Using VASP with PBE+U, I calculated the volume per atom, formation energy and net spin moment per atom of 11 crystals that contain silicon, and these are the values.

\begin{tabular}{lrrrr}
\hline
crystal & structure & volume per atom (Å³) & formation energy (eV/atom) & net moment per atom (μB) \\
\hline
Co2Ag2Si2O7 & Ama2 & 13.3 & -1.945 & 0.00 \\
Ga2Fe2SiO8 & C2/m & 11.2 & -2.205 & 0.00 \\
Lu2CoSi4O12 & C2/m & 12.3 & -3.319 & 0.16 \\
Sr2NiSi2O7 & P-42\_1m & 14.2 & -2.955 & 0.17 \\
CoAu2SiO4 & Pc & 14.7 & -1.470 & 0.38 \\
Eu3Pd20Si6 & Fm-3m & 16.6 & -0.699 & 0.72 \\
Eu2MnSi2O7 & P-42\_1m & 14.8 & -3.178 & 0.75 \\
Gd2Mo4Si5 & Ibam & 16.6 & -0.512 & 1.29 \\
Gd2Ni4Si5 & Cmcm & 15.5 & -0.630 & 1.33 \\
Eu6Ni16Si7 & Fm-3m & 14.6 & -0.361 & 1.53 \\
Gd4Pt7Si2 & Pbam & 18.9 & -1.085 & 2.20 \\
\hline
\end{tabular}

The volume per atom ranges from 11.2 Å³ for Ga2Fe2SiO8 to 18.9 Å³ for Gd4Pt7Si2. The volume per atom and the net spin moment per atom tend to go together: a larger volume per atom mostly comes with a larger net spin moment per atom. One exception is Eu3Pd20Si6: its volume per atom is larger than that of Eu6Ni16Si7 (16.6 Å³ against 14.6 Å³), yet its net spin moment per atom is smaller (0.72 μB against 1.53 μB).